This table holds the minimum direct gap, effective electron mass and effective hole mass that I calculated for 20 crystals that contain oxygen. The calculations were done with LDA in SIESTA. I took the crystal structures from a previous relaxation with r2SCAN. The column with the mean atomic mass comes from the formulas, not from the calculations.

```
crystal             minimum direct gap (eV)  mean atomic mass (u)  electron mass (mₑ)  hole mass (mₑ)
NaBiO2 (R-3m)                         1.476                  66.0               0.328           2.563
TaNbH2O6 (R-3)                        2.572                  37.2               0.525           0.753
Li2TaNbO6 (R-3)                       2.887                  38.4               0.593           1.649
Ba2Bi2O5 (P2_1/c)                     1.958                  85.8               0.580           1.413
K3LiO2 (Pn-3m)                        1.571                  26.0               0.408           3.784
Zr2HfPb3O9 (P3m1)                     2.986                  75.1               0.357           0.895
Ba3MgNb2O9 (P-3m1)                    2.909                  51.1               0.716           1.208
Rb3LiO2 (Pn-3m)                       0.992                  49.2               0.377           2.830
Cu2O (Pn-3m)                          0.521                  47.7               0.854           0.385
KBiO2 (R-3m)                          1.660                  70.0               0.340           2.224
HfO2 (rutile)                         3.682                  70.2               0.720           2.198
Na3SbO4 (P-43n)                       2.324                  31.8               0.393           3.094
Mg6CdO7 (I4/mmm)                      2.969                  26.4               0.413           0.615
Sn2Bi2O7 (Fd-3m)                      2.897                  69.8               0.400           3.394
SiGe2SnO8 (Cmmm)                      1.626                  35.0               0.257           1.379
Ta2Zn4O9 (P-3c1)                      3.130                  51.2               0.501           1.440
TaVO5 (Pmm2)                          1.184                  44.6               2.034           2.294
ZrSnO3 (P4mm)                         2.081                  51.6               0.351           0.521
InHO2 (Pmn2_1)                        1.843                  37.0               0.229           0.964
HfO2 (Pbca)                           4.098                  70.2               0.869           1.681
```

Of all the crystals, K3LiO2 has the largest effective hole mass, at 3.784 mₑ, and Cu2O has the smallest, at 0.385 mₑ. No clear connection between the minimum direct gap and the effective hole mass shows up in these results.